This table holds ionisation energy, band gap and electron affinity of 8 films that contain indium. Each value is a PBEsol result from Quantum ESPRESSO 7.5.

| crystal | crystal structure | film | ionisation energy (eV) | band gap (eV) | electron affinity (eV) |
|---|---|---|---|---|---|
| Al2In2AsN3(010) | Cm | 3.5 Å | 5.39 | 1.866 | 3.524 |
| Ga2InAsP2(010) | Cm | 4.0 Å | 5.39 | 1.689 | 3.706 |
| Ga4InSbAs4(11-20) | R3m | 4.1 Å | 5.13 | 1.379 | 3.752 |
| In2SbAs(11-20) | R3m | 4.4 Å | 4.96 | 1.252 | 3.703 |
| InP(10-10) | wurtzite | 7.2 Å | 5.20 | 1.172 | 4.027 |
| AlGa2InSb4(11-20) | P3m1 | 8.8 Å | 4.88 | 0.936 | 3.943 |
| In2PN(11-20) | P3m1 | 7.6 Å | 5.27 | 0.662 | 4.612 |
| InCuO2(11-20) | P6_3/mmc | 6.6 Å | 4.71 | 0.375 | 4.337 |

Sorting by electron affinity brings out an inverse trend. A larger electron affinity generally means a smaller band gap. The tendency does not always hold. For Ga2InAsP2(010), the electron affinity is larger than for In2SbAs(11-20) (3.706 eV against 3.703 eV), and still its band gap is larger (1.689 eV against 1.252 eV). 4.612 eV for In2PN(11-20) is the largest electron affinity listed. The smallest is 3.524 eV, for Al2In2AsN3(010).